**Elastic constant C12, Poisson's ratio and elastic constant C13 in a set of crystals of space group I4/m**

The table below lists the elastic constant C12, Poisson's ratio and elastic constant C13 of 15 crystals of space group I4/m, as calculated with PET-OMAD-S in UPET.

| crystal | C12 (GPa) | Poisson's ratio | C13 (GPa) |
|---|---|---|---|
| TiW4 | 185.6 | 0.334 | 188.56 |
| AgW4 | 177.7 | 0.357 | 224.34 |
| Ni4Mo | 168.2 | 0.322 | 193.09 |
| Li4WO4 | 152.9 | 0.188 | −29.26 |
| YAl4N5 | 145.6 | 0.244 | 136.73 |
| Hf5CN4 | 145.0 | 0.239 | 108.20 |
| ZrTi4N5 | 136.5 | 0.256 | 103.72 |
| ScAu4 | 116.7 | 0.353 | 122.20 |
| Sc4AlN5 | 113.6 | 0.198 | 106.56 |
| YIn4N5 | 103.8 | 0.253 | 103.33 |
| ScAg4 | 82.5 | 0.331 | 96.70 |
| Ba2CaMoO6 | 80.0 | 0.308 | 71.78 |
| Ba2CaWO6 | 80.0 | 0.307 | 70.91 |
| Li4SnO4 | 46.4 | 0.374 | 48.86 |
| In2Te5 | 8.1 | 0.214 | 12.38 |

A higher elastic constant C12 is usually accompanied by a higher elastic constant C13 in this table. Not every pair follows the trend. Li4WO4, whose elastic constant C12 is higher than that of YIn4N5 (152.9 GPa versus 103.8 GPa), has an elastic constant C13 of −29.26 GPa, which is lower than the 103.33 GPa found for YIn4N5.